I ran PBEsol calculations in VASP 6.6.1 for 10 point defects in crystals that contain oxygen, and the table collects the resulting change in volume per atom and distance to the site's neighbours.

```
crystal,crystal structure,defect,change in volume (%),mean distance to neighbours (Å)
SiO2,P1,12.5% N,2.3,1.6827
Na2NiO2,Immm,"25% Al, −0.5% biaxial strain in the (100) plane",1.2,1.8332
Zn2In2CdO6,R3m,16.7% Ga,0.0,1.8759
HfTiO4,Pmma,25% Pd,0.6,1.9988
AlFe2BiO6,R3,"Sn-doped, cell of 40 atoms",-1.2,2.1282
Ti2O3,R-3c,6.25% Sn,2.4,2.2943
TaNbAl2O8,Cm,12.5% P,9.1,2.3070
RuWO4,Cmmm,25% P,21.0,2.3341
Mg3Zn2O5,R-3m,20% F,24.0,2.3865
KClO3,R3m,"Ba-doped, cell of 35 atoms",-2.4,2.8224
```

The change in volume per atom is largest for Mg3Zn2O5 with 20% F, with 24.0 %, and smallest for Ba-doped KClO3, with -2.4 %. The change in volume per atom does not say much about the distance to the site's neighbours here. The two do not follow any clear pattern.